Net spin moments per atom for a set of crystals that contain silicon

The net spin moments per atom shown below were computed for 14 crystals that contain silicon using AM05 in VASP. All calculations start from crystal structures that were first relaxed with PBE. The column for mean atomic mass is derived from the chemical formula rather than from the calculations.

```
crystal       structure  net moment per atom (μB)  mean atomic mass (u)
MnSi              P2_13                      0.48                    42
VCo2MoSi2         P-4m2                      0.00                    53
TiCo6Si3Ge3        P3m1                      0.00                    54
V6GaSi             Pm-3                      0.15                    50
CoSi               Pnma                      0.00                    44
Co5Ni3Si2Ge2       Pmm2                      0.04                    56
Fe5SiB2          I4/mcm                      1.10                    41
ZrFe3Mo3Si6        Cmm2                      0.48                    55
TiCo6Si3Sn3        P3m1                      0.03                    65
Fe3Ni2Ir4Si3      P-3m1                      0.86                    95
Mn5Si3         P6_3/mcm                      1.40                    45
VCo4Mo3Si4        P-43m                      0.11                    57
ZrCrSiN3           P3m1                      0.00                    36
Fe3Ni2Pd4Si3      P-3m1                      0.81                    66
```

The mean atomic mass does not follow the net spin moment per atom in any recognizable way across these crystals. Averaged over the 6 crystals that contain cobalt, the net spin moment per atom is 0.03 μB, while the remaining crystals average 0.66 μB.